Below are calculated values of distance to the site's neighbours and change in volume per atom for 11 zinc-doped crystals. All calculations used PBE in VASP.

| crystal | crystal structure | defect | mean distance to neighbours (Å) | change in volume (%) |
|---|---|---|---|---|
| AlInSbP | Pmm2 | Zn-doped, cell of 32 atoms | 2.5560 | -1.7 |
| InAg6Sn | P4/mmm | Zn-doped, cell of 32 atoms | 2.9387 | -1.4 |
| Mg2Ge | antifluorite | Zn-doped, cell of 24 atoms | 2.7447 | -1.0 |
| Ag | fcc | Zn-doped, cell of 27 atoms | 2.9027 | -0.8 |
| GaSb | R3m | Zn-doped, −1.5% biaxial strain in the (111) plane, cell of 32 atoms | 2.6278 | -0.3 |
| Al2AsP | R3m | Zn-doped, cell of 32 atoms | 2.4475 | -0.1 |
| AlGaIn2As4 | Pmm2 | Zn-doped, cell of 32 atoms | 2.4972 | -0.1 |
| AlCo | P4/mmm | Zn-doped, −2% biaxial strain in the (001) plane, cell of 32 atoms | 2.4697 | -0.1 |
| AlGa5N6 | R3 | Zn-doped, cell of 24 atoms | 2.0369 | 0.5 |
| Ti2CuS4 | spinel | Zn-doped, cell of 28 atoms | 2.3062 | 0.9 |
| GaB2Sb2As | P3m1 | Zn-doped, cell of 24 atoms | 2.4851 | 3.3 |

Most crystals with a larger change in volume per atom show a smaller distance to the site's neighbours. Compare Zn-doped Ag and Zn-doped AlInSbP. The change in volume per atom is -0.8 % for Zn-doped Ag and -1.7 % for Zn-doped AlInSbP, and the distance to the site's neighbours is 2.9027 Å for Zn-doped Ag and 2.5560 Å for Zn-doped AlInSbP. The crystal with the larger change in volume per atom thus has the larger distance to the site's neighbours, against the tendency.